**Computed maximum zone-centre phonon frequency without LO shift, mean nearest-neighbour distance and bulk modulus for a set of crystals that contain gold**

Calculations with PET-MAD-S 1.6 in UPET provided the maximum zone-centre phonon frequency without LO shift, mean nearest-neighbour distance and bulk modulus of 11 crystals that contain gold, which are presented in the following table. The mean atomic mass given in the table is not a calculated quantity. It follows directly from the chemical formula.

<table>
<tr><th>crystal</th><th>structure</th><th>max. phonon at Γ, no LO shift (cm⁻¹)</th><th>mean nearest-neighbour distance (Å)</th><th>mean atomic mass (u)</th><th>bulk modulus (GPa)</th></tr>
<tr><td>Au4BrN</td><td>I-4m2</td><td>491.5</td><td>2.23</td><td>147.0</td><td>92</td></tr>
<tr><td>Na6LiAuS4</td><td>C2/m</td><td>487.2</td><td>2.54</td><td>39.2</td><td>30</td></tr>
<tr><td>BaLaAuSi3</td><td>Amm2</td><td>435.6</td><td>2.70</td><td>92.9</td><td>68</td></tr>
<tr><td>Cs2CdAu4S4</td><td>Ibam</td><td>347.4</td><td>2.57</td><td>117.7</td><td>29</td></tr>
<tr><td>AlAuSn2</td><td>P-3m1</td><td>285.9</td><td>2.76</td><td>115.3</td><td>70</td></tr>
<tr><td>CuAuSn</td><td>R-3m</td><td>191.7</td><td>2.62</td><td>126.4</td><td>92</td></tr>
<tr><td>InAuPd2</td><td>P4/mmm</td><td>173.9</td><td>2.83</td><td>131.2</td><td>124</td></tr>
<tr><td>In2Ag3Au3</td><td>Pmm2</td><td>172.9</td><td>2.87</td><td>143.0</td><td>79</td></tr>
<tr><td>Au3PdSn2</td><td>C2/m</td><td>172.1</td><td>2.73</td><td>155.8</td><td>87</td></tr>
<tr><td>CuAuSn8</td><td>C222</td><td>151.8</td><td>2.79</td><td>121.0</td><td>54</td></tr>
<tr><td>CuAgAu2Sn2</td><td>Immm</td><td>146.2</td><td>2.75</td><td>133.8</td><td>89</td></tr>
</table>

The data suggest a general tendency: where the mean atomic mass is higher, the bulk modulus is usually higher too. An exception is Au3PdSn2. Its mean atomic mass (155.8 u) is higher than that of InAuPd2 (131.2 u), yet its bulk modulus, 87 GPa, is lower than the 124 GPa of InAuPd2. The bulk modulus ranges from 29 GPa for Cs2CdAu4S4 to 124 GPa for InAuPd2.